Calculated densities of crystals of two elements

Using SevenNet-l3i5 as implemented in SevenNet, we obtain the densities of 14 crystals of two elements, shown in the table. The mean atomic mass follows from the formula alone and is not a result of the calculations.

```
crystal	structure	density (g/cm³)	mean atomic mass (u)
Ag2Pt	I4/mmm	13.24	137
HfMo2	cubic Laves	11.27	123
Pd4S	P-42_1c	9.92	92
GdCu5	P6/mmm	8.69	79
ZnCu	CsCl type	8.26	64
AlCu7	I4/mmm	8.07	59
RuAs2	Pnnm	8.05	84
Zn11Co2	I-43m	7.71	64
Cu2Te	antifluorite	7.29	85
RhGe	zinc blende	7.27	88
TeSe3	Im-3m	6.12	91
ZrB2	P6/mmm	6.03	38
ZnO2	Pa-3	5.31	32
Si11Ge3	Imm2	2.96	38
```

The density and the mean atomic mass follow a common tendency, with a higher density generally going with a higher mean atomic mass. The tendency does not hold for ZnCu and TeSe3. With a density of 8.26 g/cm³, ZnCu exceeds TeSe3 (6.12 g/cm³) in this respect, but its mean atomic mass of 64 u is lower than that of TeSe3, which is 91 u. Density is the mean atomic mass over the volume per atom. For TeSe3, the volume per atom of 24.720 Å³, against 12.964 Å³ for ZnCu, outweighs the heavier atoms, so TeSe3 is the less dense crystal. The mean atomic mass separates TeSe3 (91 u) clearly from ZrB2 (38 u), even though their values of density are nearly equal at 6.12 g/cm³ and 6.03 g/cm³.